We calculated the band gaps of 16 crystals that contain indium with PBEsol0, running the unnamed code, and the values are set out in the table below. The calculations started from structures that had already been relaxed with r2SCAN. Unlike the other columns, the mean atomic mass was not calculated but taken from the chemical formula.

```
crystal,structure,mean atomic mass (u),band gap (eV)
AlGaIn2Sb4,Cm,102,1.3
AlInB2P4,Amm2,36,1.8
Al2GaIn2B3P8,Pm,40,1.8
Ba3In2Se3O3,Imm2,84,1.8
AlGaInBP4,Pm,43,2.0
Al2Ga3In2BP8,Pm,47,2.1
Ba3In2S3O3,Imm2,71,2.3
GaInP2,Pmn2_1,62,2.4
InAsO4,Cmmm,42,2.6
YSc2In2N5,Imm2,48,2.7
AlGa2InP4,Amm2,51,2.7
VInO4,Cmmm,38,2.7
YScIn2N4,R-3m,52,3.6
InPO4,Cmmm,35,3.7
NbInO4,Cmmm,45,4.3
TaInO4,Cmmm,60,4.8
```

Among the crystals of the table, TaInO4 had the largest band gap, at 4.8 eV, and AlGaIn2Sb4 the smallest, at 1.3 eV. Across these crystals, the mean atomic mass did not follow the band gap in any recognisable way.

Splitting the table into the 6 crystals that contain aluminium and the rest gave mean values of the band gap of 2.0 eV and 3.1 eV, respectively. The series VInO4 2.7 eV, NbInO4 4.3 eV, TaInO4 4.8 eV showed a steady rise of the band gap as one element was replaced by the next one down its group.